# Computed minimum direct gap, static permittivity and Poisson's ratio for a set of crystals that contain nitrogen

The following table gives the minimum direct gap, static permittivity and Poisson's ratio of 10 crystals that contain nitrogen, as calculated in VASP 6.6.1 with PBE. Unlike the other columns, the mean atomic mass comes from the formula alone, not from the calculations.

| crystal | minimum direct gap (eV) | mean atomic mass (u) | static relative permittivity | Poisson's ratio |
|---|---|---|---|---|
| Si3Ge3N8 (R3) | 2.911 | 30 | 10.53 | 0.26 |
| RbScCdN2 (P-4m2) | 1.321 | 54 | 15.61 | 0.33 |
| BaCNClO (P2_1/m) | 5.405 | 43 | 8.48 | 0.28 |
| Sc3AlIn2N6 (C2/m) | 1.830 | 40 | 61.82 | 0.25 |
| CaMg2N2 (P-3m1) | 2.012 | 23 | 18.27 | 0.21 |
| AlN (zinc blende) | 3.997 | 20 | 8.60 | 0.24 |
| Si2N2O (Imm2) | 4.693 | 20 | 6.26 | 0.21 |
| Si3N4 (Fd-3m) | 3.374 | 20 | 12.75 | 0.17 |
| Zr2N2O (I4/mmm) | 1.918 | 45 | 15.74 | 0.38 |
| Sc2Al3In3N8 (Cmm2) | 1.553 | 39 | 11.72 | 0.32 |

In most cases, a higher Poisson's ratio goes together with a higher mean atomic mass. Comparing AlN with CaMg2N2 shows an exception. The Poisson's ratio of AlN is higher (0.24 against 0.21), while its mean atomic mass is lower (20 u against 23 u). Taking the 3 crystals that contain silicon as one group, their mean Poisson's ratio is 0.21. The remaining crystals have a mean of 0.29. The Poisson's ratio ranges from 0.17 for Si3N4 to 0.38 for Zr2N2O. Not all of these crystals are known to be makeable. Some exist only on paper, and calculations of this kind do not settle the question.